### Crystals of space group Pmn2_1: transverse speed of sound, maximum zone-centre phonon frequency without LO shift, Young's modulus and volume per atom

The transverse speed of sound, maximum zone-centre phonon frequency without LO shift, Young's modulus and volume per atom listed here for 7 crystals of space group Pmn2_1 are calculated values (MACE-MPA-0, MACE 0.3.16).

```
crystal     transverse speed of sound (km/s)  max. phonon at Γ, no LO shift (cm⁻¹)  Young's modulus (GPa)  volume per atom (Å³)
TiWO5                                   3.32                                879.82                    157                 13.71
HfWO5                                   3.07                                859.02                    178                 14.73
HfIr2MoSi2                              2.64                                367.35                    246                 14.94
Pt2SiGe                                 2.05                                354.95                    146                 15.96
Ni2SiGe                                 3.00                                354.77                    167                 12.85
Pd2SiGe                                 2.41                                307.63                    130                 15.52
TiPtSiGe                                2.38                                298.29                    133                 16.22
```

A higher transverse speed of sound generally goes with a smaller volume per atom here, though not in every case. The tendency fails for TiWO5 compared with Ni2SiGe. Its transverse speed of sound is higher (3.32 km/s against 3.00 km/s), but its volume per atom is larger (13.71 Å³ against 12.85 Å³). Crystals that contain germanium (4 in the table) average 2.46 km/s in transverse speed of sound, while the others average 3.01 km/s.